**Results for crystals that contain lead (minimum optical phonon frequency and maximum zone-centre phonon frequency without LO shift)**

For this table I ran UPET 0.3.1 with PET-OMat-S on 12 crystals that contain lead and took their minimum optical phonon frequency and maximum zone-centre phonon frequency without LO shift from the output.

| crystal | min. optical phonon at Γ (cm⁻¹) | max. phonon at Γ, no LO shift (cm⁻¹) |
|---|---|---|
| Li2TiPbSe4 (Pmm2) | -170.42 | 307.4 |
| PbO2 (rutile) | -119.13 | 572.4 |
| Pb2BiPS6 (C2/m) | -92.62 | 309.4 |
| MgMoPb2O6 (I4/m) | -50.36 | 746.8 |
| Zn3Pb2SeS4 (Imm2) | -48.33 | 289.3 |
| Sn4PbSe5 (I4/mmm) | -41.66 | 140.2 |
| PbSb (P4/mmm) | -26.15 | 81.8 |
| Si5Pb3C4 (P3m1) | 18.50 | 848.4 |
| HgPbS2 (P-4m2) | 25.63 | 227.1 |
| GaPb3 (Fm-3m) | 51.01 | 64.6 |
| Cu3Pb (I4/mmm) | 74.75 | 160.7 |
| PbTiO3 (P4mm) | 93.90 | 753.8 |

In this table, minimum optical phonon frequency does not follow maximum zone-centre phonon frequency without LO shift in any consistent direction. The spread in minimum optical phonon frequency is set by PbTiO3, at 93.90 cm⁻¹, and Li2TiPbSe4, at -170.42 cm⁻¹. Among the 3 crystals that contain selenium, the mean minimum optical phonon frequency is -86.80 cm⁻¹, compared with -2.72 cm⁻¹ for the remaining ones. Although MgMoPb2O6 and PbTiO3 are about level in maximum zone-centre phonon frequency without LO shift, at 746.8 cm⁻¹ and 753.8 cm⁻¹, they are well apart in minimum optical phonon frequency, at -50.36 cm⁻¹ and 93.90 cm⁻¹. If you see a negative frequency in the table, please read it as an imaginary one. I take that as a sign that the structure is not stable in this form.